## Density, density of states near the Fermi level and volume per atom for crystals of two elements

Calculations with SOGGA11 in VASP supplied the density, density of states near the Fermi level and volume per atom shown here for 8 crystals of two elements. Mean atomic mass is not a calculated result but follows from the chemical formula.

\begin{tabular}{lrrrr}
\hline
crystal & density (g/cm³) & DOS within 0.2 eV of the Fermi level (states/eV per atom) & volume per atom (Å³) & mean atomic mass (u) \\
\hline
Co3Pt2 (P-3m1) & 14.184 & 1.07 & 13.275 & 113 \\
Al2Mo3 (P4/mbm) & 7.421 & 0.82 & 15.296 & 68 \\
Mo3P2 (P4/mbm) & 8.097 & 0.79 & 14.348 & 70 \\
Ga2Mo3 (P4/mbm) & 9.164 & 0.76 & 15.485 & 85 \\
Ti2N (I4\_1/amd) & 4.709 & 0.43 & 12.899 & 37 \\
GeSe2 (rutile) & 5.314 & 0.40 & 24.016 & 77 \\
AlAg2 (I4/mmm) & 7.751 & 0.24 & 17.333 & 81 \\
Hf3As4 (C2/m) & 8.623 & 0.18 & 22.974 & 119 \\
\hline
\end{tabular}

Crystals with a larger volume per atom mostly have a lower density of states near the Fermi level, though there are exceptions. For Al2Mo3 (volume per atom 15.296 Å³, density of states near the Fermi level 0.82 states/eV per atom) and Ti2N (volume per atom 12.899 Å³, density of states near the Fermi level 0.43 states/eV per atom), the tendency fails: the larger volume per atom belongs to Al2Mo3, yet its density of states near the Fermi level is higher. Mean density of states near the Fermi level: 0.79 states/eV per atom for the 3 crystals that contain molybdenum, 0.46 states/eV per atom for the others. At 1.07 states/eV per atom, the density of states near the Fermi level of Co3Pt2 is the highest listed. Hf3As4 sits at the other end with 0.18 states/eV per atom.